Table of formation energy and band gap for crystals that contain bromine

The table below lists the formation energy and band gap of 11 crystals that contain bromine, calculated with r2SCAN+D3(BJ) in GPAW. The column with the mean atomic mass is derived from the formula, not from the calculated results.

\begin{tabular}{lrrr}
\hline
crystal & formation energy (eV/atom) & mean atomic mass (u) & band gap (eV) \\
\hline
HgBr (rock salt) & -0.3634 & 140 & 0.00 \\
W4As4I3Br (Pm) & 0.1022 & 125 & 0.00 \\
TeBr2 (rutile) & -0.3269 & 96 & 1.01 \\
GePbBr6 (P312) & -0.8825 & 95 & 1.24 \\
ZrHfBr8 (P2) & -1.8285 & 91 & 3.16 \\
SrSnBr4 (P4/nmm) & -1.6875 & 88 & 2.90 \\
InCuBr4 (C2/m) & -0.9281 & 83 & 0.70 \\
PBr5 (P4/nmm) & -0.4285 & 72 & 0.00 \\
Rb2SeBr3Cl3 (R-3m) & -1.3201 & 66 & 2.26 \\
TiBr3Cl (C2) & -1.6406 & 65 & 1.89 \\
TiBr2Cl2 (C2) & -1.7159 & 56 & 2.01 \\
\hline
\end{tabular}

Where a crystal has a larger band gap than another, its formation energy is in most cases lower. Exceptions exist, such as TeBr2 compared with PBr5. The band gap of TeBr2 (1.01 eV) is larger than that of PBr5 (0.00 eV), but its formation energy (−0.3269 eV/atom) is higher than −0.4285 eV/atom.